This table holds calculated volume per atom and density for 6 crystals of space group P6_3/mmc. The calculations used PBEsol+D3 and were run in VASP. Unlike the other columns, the mean atomic mass follows from the formula alone and needs no calculation.

| crystal | mean atomic mass (u) | volume per atom (Å³) | density (g/cm³) |
|---|---|---|---|
| C | 12 | 5.6 | 3.57 |
| Ni2Si | 48 | 10.3 | 7.79 |
| Na3Bi | 69 | 29.3 | 3.94 |
| TaS2 | 82 | 17.8 | 7.64 |
| MoSe2 | 85 | 19.2 | 7.30 |
| MoTe2 | 117 | 23.5 | 8.26 |

- Crystals with a larger volume per atom mostly have a higher mean atomic mass as well.
- Against this trend, Na3Bi has a mean atomic mass of 69 u, which is lower than the 85 u of MoSe2, although its volume per atom of 29.3 Å³ is larger than the 19.2 Å³ of MoSe2.
- The largest volume per atom in the table belongs to Na3Bi (29.3 Å³), the smallest to C (5.6 Å³).